Results for films with (10-10) faces that contain sulfur (ionisation energy and band gap)

For this table I ran VASP with PBE on 6 films with (10-10) faces that contain sulfur and took their ionisation energy and band gap from the output. I should mention that the geometries were relaxed beforehand with PBEsol.

```
crystal,crystal structure,film,ionisation energy (eV),band gap (eV)
Pb4SeS3(10-10),R-3m,6.1 Å,4.5,0.4
CdS(10-10),wurtzite,14.3 Å,5.9,1.4
Al6SeC3S2(10-10),P31m,15.5 Å,4.7,1.5
ZnS(10-10),wurtzite,13.1 Å,5.9,2.3
Sn3Se2S(10-10),P-3m1,10.8 Å,4.5,0.2
HgS(10-10),P6_3mc,7.2 Å,5.0,0.4
```

There is a loose tendency for crystals with a larger band gap to have a higher ionisation energy too. Compare Al6SeC3S2(10-10) with CdS(10-10). The band gap of Al6SeC3S2(10-10) is 1.5 eV, that of CdS(10-10) 1.4 eV, but the ionisation energy of Al6SeC3S2(10-10), 4.7 eV, is lower than that of CdS(10-10), 5.9 eV. ZnS(10-10) comes out on top in band gap at 2.3 eV, while Sn3Se2S(10-10) sits at the bottom with 0.2 eV.